For 12 crystals of three elements we have calculated the formation energy, density and mean nearest-neighbour distance with vdW-DF3-opt1, using Quantum ESPRESSO, and the results are collected in the following table.

```
crystal           formation energy (eV/atom)  density (g/cm³)  mean nearest-neighbour distance (Å)
AgGaS2 (R3m)                           -0.44              5.3                               2.4274
Ga2GeSe (I-42d)                        -0.29              5.1                               2.4524
Al3GaRu2 (C2)                          -0.62              7.0                               2.5699
W4Si3Ge5 (Imm2)                        -0.08             11.3                               2.6337
TiAl2Ru (F-43m)                        -0.56              5.9                               2.6437
GeSb2S4 (I-4m2)                        -0.29              4.6                               2.6957
Sc2GeSe (R-3m)                         -1.34              5.0                               2.7012
HfAl2Ru (F-43m)                        -0.48              8.9                               2.7270
ZrAl2Ru (F-43m)                        -0.51              6.5                               2.7363
GaIn6Sb7 (R3)                          -0.08              5.6                               2.7669
CdSn4Se5 (I4/m)                        -0.49              6.3                               2.8838
Pb2TeSe (Pmn2_1)                       -0.45              8.2                               3.0719
```

Within this set of crystals, the mean nearest-neighbour distance and the density vary without any clear connection between them. Consider TiAl2Ru 5.9 g/cm³, ZrAl2Ru 6.5 g/cm³, HfAl2Ru 8.9 g/cm³. Here one element moves down its group of the periodic table, and the density grows steadily from one member to the next. In the table, W4Si3Ge5 has the highest density and GeSb2S4 the lowest, with values of 11.3 g/cm³ and 4.6 g/cm³ respectively. A similar mean nearest-neighbour distance does not guarantee a similar density. For W4Si3Ge5 and TiAl2Ru the mean nearest-neighbour distance is 2.6337 Å and 2.6437 Å, but the density is 11.3 g/cm³ and 5.9 g/cm³.